**Electron affinity, surface energy and band gap in films that contain antimony from calculations**

Here, 9 films that contain antimony are listed with their electron affinity, surface energy and band gap. Each value was computed with PBE in the unnamed code.

| crystal | crystal structure | film | electron affinity (eV) | surface energy (J/m²) | band gap (eV) |
|---|---|---|---|---|---|
| Al2Ga2Sb3As(11-20) | R3m | 4.3 Å | 3.71 | 0.388 | 1.37 |
| Ga2SbAs(11-20) | P3m1 | 4.2 Å | 3.72 | 0.326 | 1.53 |
| GaInSb2(11-20) | R3m | 4.5 Å | 3.82 | 0.299 | 1.01 |
| Sb2As2Te3S3(010) | C2/m | 8.0 Å | 3.83 | 0.080 | 1.25 |
| CdSb(010) | Pbca | 8.4 Å | 3.84 | 0.292 | 0.61 |
| GaSb(110) | zinc blende | 4.4 Å | 3.90 | 0.358 | 0.92 |
| Al2Ga3Sb5(11-20) | R3m | 8.8 Å | 3.94 | 0.474 | 0.72 |
| AlGaInBSb4(010) | Cm | 8.5 Å | 4.00 | 0.256 | 0.79 |
| Ga3InSb2As2(11-20) | P3m1 | 10.7 Å | 4.13 | 0.278 | 0.57 |

Crystals with a larger band gap tend to have a smaller electron affinity. This is a general trend and not a strict rule. Comparing AlGaInBSb4(010) and CdSb(010) shows an exception. The band gap is larger for AlGaInBSb4(010) (0.79 eV) than for CdSb(010) (0.61 eV). The electron affinity, however, is larger for AlGaInBSb4(010) (4.00 eV) than for CdSb(010) (3.84 eV).

Among these crystals, the band gap is largest for Ga2SbAs(11-20), with 1.53 eV. It is smallest for Ga3InSb2As2(11-20), with 0.57 eV. I split the table into two groups. The 4 crystals that contain arsenic have a mean band gap of 1.18 eV. For the rest, the mean is 0.81 eV.